The values below were calculated, not measured. They cover maximum atomic spin moment and density of states near the Fermi level for 11 films with (010) faces and were obtained with PBE in GPAW. The crystal structures had been relaxed with PBEsol beforehand.

\begin{tabular}{lrrrr}
\hline
crystal & crystal structure & film & max. spin moment of an atom (μB) & DOS within 0.2 eV of the Fermi level (states/eV per atom) \\
\hline
CoPt2Ir(010) & – & 8 Å, Co at the surface & 1.899 & 1.489 \\
NiPt2Ir(010) & – & 8 Å, Ni at the surface & 0.294 & 1.428 \\
MnW(010) & Cmm2 & 4.2 Å & 2.354 & 1.279 \\
FeCo(010) & Cmme & 7.9 Å & 2.635 & 1.155 \\
Fe3Co(010) & Cmmm & 7.9 Å & 2.635 & 0.965 \\
VGeSn(010) & Fdd2 & 11.2 Å & 1.611 & 0.892 \\
CoPtGe2(010) & – & 7 Å, Co at the surface & 0.312 & 0.673 \\
MnCoP(010) & Pnma & 6.8 Å & 3.110 & 0.659 \\
Fe2SnSb3(010) & – & 13 Å, Sn at the surface & 1.387 & 0.610 \\
Fe3B10P2(010) & – & 8 Å, P at the surface & 0.856 & 0.363 \\
Ga2Fe3B10(010) & – & 8 Å, Ga at the surface & 0.717 & 0.238 \\
\hline
\end{tabular}

No clear relation between maximum atomic spin moment and density of states near the Fermi level was found in this table. In maximum atomic spin moment, the table spanned 0.294 μB (NiPt2Ir(010)) to 3.110 μB (MnCoP(010)).